Listed in the table are the distance to the site's neighbours, change in volume per atom and density of states near the Fermi level of 15 point defects in crystals that contain nitrogen, computed with PBE using the VASP code.

| crystal | crystal structure | defect | mean distance to neighbours (Å) | change in volume (%) | DOS within 0.4 eV of the Fermi level (states/eV per atom) |
|---|---|---|---|---|---|
| WMoN2 | P3m1 | Sb-doped, cell of 32 atoms | 2.40 | 2.9 | 0.47 |
| Ti5CN4 | I4/m | 6.67% Mn | 2.12 | −0.7 | 0.44 |
| ZrHf4NbN6 | P3m1 | 25% Pb | 3.11 | 13.5 | 0.29 |
| ZrHfCN | R3m | 25% W | 2.27 | −2.5 | 0.28 |
| Zr2AlN | P6_3/mmc | C-doped, cell of 32 atoms | 2.28 | 0.6 | 0.38 |
| Ti4NbN5 | Immm | 10% O | 2.25 | 0.6 | 0.44 |
| Zr7HfN8 | I4/mmm | 14.3% Sn | 2.34 | 2.7 | 0.32 |
| Ga2PN | P3m1 | 25% S, −4.5% biaxial strain in the (0001) plane | 2.36 | 1.0 | 0.14 |
| Ta2Nb3CN4 | P3m1 | Si-doped, cell of 40 atoms | 2.38 | 2.5 | 0.32 |
| Zr2HfN3 | P-3m1 | 25% Na | 2.58 | 2.2 | 0.28 |
| ZrHf6N7 | C2/m | 14.3% Cl | 2.64 | 7.8 | 0.31 |
| Zr2Ti3N5 | C2/m | Pb-doped, cell of 30 atoms | 2.42 | 4.8 | 0.39 |
| CaGaN | P4/nmm | 12.5% Zn | 1.90 | −0.2 | 0.15 |
| Ti2CN | I4_1/amd | As-doped, cell of 32 atoms | 2.35 | 4.9 | 0.33 |
| Hf3TiCN3 | R3m | 16.7% B | 2.28 | 2.3 | 0.31 |

As a rule, though not without exceptions, the crystals whose distance to the site's neighbours is larger also have a larger change in volume per atom. Zr2HfN3 with 25% Na and As-doped Ti2CN are an example that does not fit. Although the distance to the site's neighbours of Zr2HfN3 with 25% Na is larger (2.58 Å, versus 2.35 Å for As-doped Ti2CN), its change in volume per atom is smaller (2.2 %, versus 4.9 %). The change in volume per atom is largest for ZrHf4NbN6 with 25% Pb (13.5 %) and smallest for ZrHfCN with 25% W (−2.5 %). Taking the mean change in volume per atom of the 3 crystals that contain niobium gives 5.5 %, and the same mean for all the others gives 2.1 %.